## Crystals that contain silicon, with density of states near the Fermi level and formation energy

This table holds calculated density of states near the Fermi level and formation energy for 11 crystals that contain silicon. The method is PBE, and the program is SIESTA 5.4.2. The mean atomic mass is not a calculated result. It follows from the formula.

```
crystal,structure,DOS within 0.2 eV of the Fermi level (states/eV per atom),formation energy (eV/atom),mean atomic mass (u)
HfNiPtSi2,I-4m2,0.612,-0.7369,98
NbSi2,P6_422,0.395,-0.5641,50
Pd2Ru2Si3Ge,Pm,0.309,-0.4974,71
Pd4Si3Ge,Pm,0.272,-0.4899,73
Co3RuSi3Ge,R3,0.568,-0.4365,54
Pd4SiGe3,I4mm,0.266,-0.3772,84
Ni2SiGe,Pmn2_1,0.280,-0.3512,55
Ni4SiGe,P-6m2,0.609,-0.3426,56
Pt2Ir2SiGe,P3m1,0.506,-0.2757,146
Co2RuSi,Heusler,1.139,-0.0471,62
Si5Ge2C3,R3m,0.220,0.3023,32
```

No clear link between the formation energy and the mean atomic mass shows up in these rows. The formation energy ranges from −0.7369 eV/atom for HfNiPtSi2 up to 0.3023 eV/atom for Si5Ge2C3.